A table of minimum direct gap and ionisation energy for films with (100) faces

The table below lists the minimum direct gap and ionisation energy of 14 films with (100) faces, all calculated with LDA in VASP. All calculations start from crystal structures relaxed with r2SCAN.

```json
[
  {"crystal": "Si3Sn(100)", "crystal structure": "P2/m", "film": "17.1 Å, H-capped", "minimum direct gap (eV)": 0.358, "ionisation energy (eV)": 4.5},
  {"crystal": "Al4GaSb5(100)", "crystal structure": "Imm2", "film": "8.7 Å", "minimum direct gap (eV)": 0.727, "ionisation energy (eV)": 5.0},
  {"crystal": "Ga5AsP3N(100)", "crystal structure": "Imm2", "film": "3.8 Å", "minimum direct gap (eV)": 0.554, "ionisation energy (eV)": 5.2},
  {"crystal": "SiO2(100)", "crystal structure": "I4_1/amd", "film": "3.5 Å", "minimum direct gap (eV)": 5.186, "ionisation energy (eV)": 8.4},
  {"crystal": "MgSb2O6(100)", "crystal structure": "P4_2/mnm", "film": "7.1 Å", "minimum direct gap (eV)": 1.839, "ionisation energy (eV)": 8.5},
  {"crystal": "Ga3As2P(100)", "crystal structure": "I-4m2", "film": "4.0 Å", "minimum direct gap (eV)": 1.500, "ionisation energy (eV)": 5.4},
  {"crystal": "Cd5Te4Se(100)", "crystal structure": "I-4m2", "film": "9.1 Å", "minimum direct gap (eV)": 1.181, "ionisation energy (eV)": 5.5},
  {"crystal": "MgBi2O6(100)", "crystal structure": "P4_2/mnm", "film": "7.3 Å", "minimum direct gap (eV)": 0.776, "ionisation energy (eV)": 8.1},
  {"crystal": "GeSiC2(100)", "crystal structure": "P-4m2", "film": "7.9 Å, H-capped", "minimum direct gap (eV)": 2.177, "ionisation energy (eV)": 4.9},
  {"crystal": "ZrS2(100)", "crystal structure": "Pca2_1", "film": "9.6 Å", "minimum direct gap (eV)": 1.321, "ionisation energy (eV)": 4.6},
  {"crystal": "ZrTiO4(100)", "crystal structure": "Pmma", "film": "9.7 Å", "minimum direct gap (eV)": 2.569, "ionisation energy (eV)": 6.8},
  {"crystal": "In2CuAsSe2(100)", "crystal structure": "I-4m2", "film": "4.2 Å", "minimum direct gap (eV)": 0.470, "ionisation energy (eV)": 5.0},
  {"crystal": "SiGe3(100)", "crystal structure": "C2/m", "film": "19.5 Å, H-capped", "minimum direct gap (eV)": 0.528, "ionisation energy (eV)": 4.5},
  {"crystal": "SiGe(100)", "crystal structure": "Iba2", "film": "10.2 Å, H-capped", "minimum direct gap (eV)": 0.210, "ionisation energy (eV)": 4.3}
]
```

A larger minimum direct gap mostly goes with a higher ionisation energy here, although the trend is not strict. GeSiC2(100) goes against this: its minimum direct gap is larger than that of MgBi2O6(100) (2.177 eV against 0.776 eV), yet its ionisation energy is lower (4.9 eV against 8.1 eV). If we split the table, the 4 crystals that contain oxygen come to a mean ionisation energy of 8.0 eV, against 4.9 eV for all others.